Calculated distance to the site's neighbours, maximum gap near the Fermi level and change in volume per atom for point defects in crystals that contain sulfur

For 9 point defects in crystals that contain sulfur, the distance to the site's neighbours, maximum gap near the Fermi level and change in volume per atom were calculated with optB88-vdW, using CP2K. The results are collected in the table that follows.

```
crystal,crystal structure,defect,mean distance to neighbours (Å),max. gap near the Fermi level (eV),change in volume (%)
K2SnAs2S6,P-3,"Si-doped, cell of 33 atoms",2.05,0.70,3.1
Mo4Se5S3,Cm,10% P,2.42,0.41,-1.4
HfS2,CdI2 type,"Ti-doped, cell of 27 atoms",2.47,0.77,-1.3
WTeS,P-3m1,"As-doped, −2.25% biaxial strain in the (0001) plane, cell of 24 atoms",2.58,0.27,-1.5
WSeS,P3m1,25% As,2.65,0.40,-0.6
Se5S,P1,10% Sb,2.72,0.39,1.1
Cd6Se5S,Cm,20% Cl,2.80,0.35,2.7
SnPbTeS,R3m,"As-doped, cell of 28 atoms",3.09,0.52,-1.3
Pb2SeS,R-3m,"Cl-doped, cell of 28 atoms",3.23,0.61,0.4
```

In this table, the maximum gap near the Fermi level and the distance to the site's neighbours show no clear relation to each other. The distance to the site's neighbours ranges from 2.05 Å for Si-doped K2SnAs2S6 to 3.23 Å for Cl-doped Pb2SeS.